Overview of the calculated density of states near the Fermi level, work function and mean nearest-neighbour distance of films that contain tungsten

The table collects the calculated density of states near the Fermi level, work function and mean nearest-neighbour distance of 12 films that contain tungsten, obtained with LDA as implemented in VASP 6.6.1.

```
crystal      crystal structure                     film  DOS within 0.2 eV of the Fermi level (states/eV per atom)  work function (eV)  mean nearest-neighbour distance (Å)
WP2(010)                Cmc2_1                   11.1 Å                                                      0.378               5.103                                 2.27
W4P3C(100)                   –   11 Å, C at the surface                                                      0.382               5.354                                 2.32
W4SbP3(100)                  –  11 Å, Sb at the surface                                                      0.442               4.912                                 2.49
TiWO4(100)               I-4m2                    3.9 Å                                                      0.506               4.291                                 1.85
VReW(001)                    –  13 Å, Re at the surface                                                      0.590               4.952                                 2.52
WSiGe(110)                I4mm                   11.6 Å                                                      0.611               4.596                                 2.54
TaW5(100)                 P2/m                   10.9 Å                                                      0.780               4.412                                 2.62
TaWSi(010)                   –   9 Å, Ta at the surface                                                      0.871               4.298                                 2.52
AgW2(001)                 Fmmm                    6.9 Å                                                      0.907               5.793                                 2.67
W2Mo(110)                 Cmme                    6.4 Å                                                      0.998               4.595                                 2.59
TaV2W3(010)               Cmmm                    6.7 Å                                                      1.023               5.082                                 2.62
TiTaW2(010)               Cmm2                    6.8 Å                                                      1.227               4.991                                 2.68
```

The highest density of states near the Fermi level in the table is found for TiTaW2(010) (1.227 states/eV per atom), and the lowest density of states near the Fermi level for WP2(010) (0.378 states/eV per atom). A broad positive relation between density of states near the Fermi level and mean nearest-neighbour distance is seen: the crystals with a higher density of states near the Fermi level mostly show a larger mean nearest-neighbour distance. Counter to the trend, TiWO4(100) shows a mean nearest-neighbour distance of 1.85 Å, which is smaller than the 2.32 Å found for W4P3C(100), even though TiWO4(100) has the higher density of states near the Fermi level (0.506 states/eV per atom against 0.382 states/eV per atom).